Mean nearest-neighbour distance and density for crystals that contain bismuth

The table below gives calculated mean nearest-neighbour distance and density for 13 crystals that contain bismuth, obtained with PET-OMat-S as implemented in UPET 0.3.1. The mean atomic mass is not a calculated result. It follows directly from the chemical formula.

| crystal | mean atomic mass (u) | mean nearest-neighbour distance (Å) | density (g/cm³) |
|---|---|---|---|
| BiFeO3 (R3c) | 63 | 2.0608 | 8.0 |
| LaGa2BiO6 (P4/mmm) | 58 | 2.1135 | 8.1 |
| ScBiO3 (R3c) | 60 | 2.1227 | 7.1 |
| LaBiO3 (R3c) | 79 | 2.3137 | 7.5 |
| Ni2BiAsP2 (P2_1) | 77 | 2.3407 | 7.7 |
| V6BiSb (P-6m2) | 80 | 2.5821 | 8.2 |
| Pb2BiSbS6 (C2/m) | 94 | 2.6523 | 5.9 |
| LiBiS2 (P4/mmm) | 70 | 2.7217 | 5.3 |
| CaCuBi (P6_3mc) | 104 | 2.8692 | 7.1 |
| SrMg2BiSb (P3m1) | 93 | 3.0254 | 4.9 |
| Y5Pd2Bi (I4/mcm) | 108 | 3.0432 | 6.8 |
| Sr7CaIn2Bi2 (Fmm2) | 108 | 3.4228 | 4.5 |
| NaBi (P4/mmm) | 116 | 3.4529 | 6.6 |

At 3.4529 Å, the mean nearest-neighbour distance of NaBi is the largest in the table, whereas that of BiFeO3, at 2.0608 Å, is the smallest. In most cases, the entries with a higher mean atomic mass are also those with a larger mean nearest-neighbour distance. The trend does not hold for LaBiO3 and LiBiS2. Although LaBiO3 has the higher mean atomic mass of the two (79 u versus 70 u), its mean nearest-neighbour distance of 2.3137 Å is smaller than that of LiBiS2 (2.7217 Å).